# Table of Poisson's ratio, estimated Vickers hardness and static permittivity for crystals of space group P-43m

Below are 7 crystals of space group P-43m. For each, the Poisson's ratio, estimated Vickers hardness and static permittivity were calculated. The calculations used PBE in VASP 6.6.1.

| crystal | Poisson's ratio | estimated Vickers hardness (GPa) | static relative permittivity |
|---|---|---|---|
| Al3InP4 | 0.2667 | 6 | 11.24 |
| Ga3BP4 | 0.2185 | 10 | 12.80 |
| SnC7 | 0.2040 | 29 | 8.69 |
| SiGe3C4 | 0.1670 | 24 | 11.01 |
| B4PN3 | 0.1419 | 39 | 8.47 |
| GeC7 | 0.1311 | 47 | 7.23 |
| SiC7 | 0.1229 | 51 | 7.14 |

In most pairs of crystals, the one with the higher estimated Vickers hardness has the lower static permittivity. Check Ga3BP4 and Al3InP4 for yourself. Ga3BP4 has the higher estimated Vickers hardness (10 GPa, against 6 GPa for Al3InP4), yet its static permittivity (12.80) is higher than that of Al3InP4 (11.24). In static permittivity, Ga3BP4 leads the table with 12.80. SiC7 comes last with 7.14.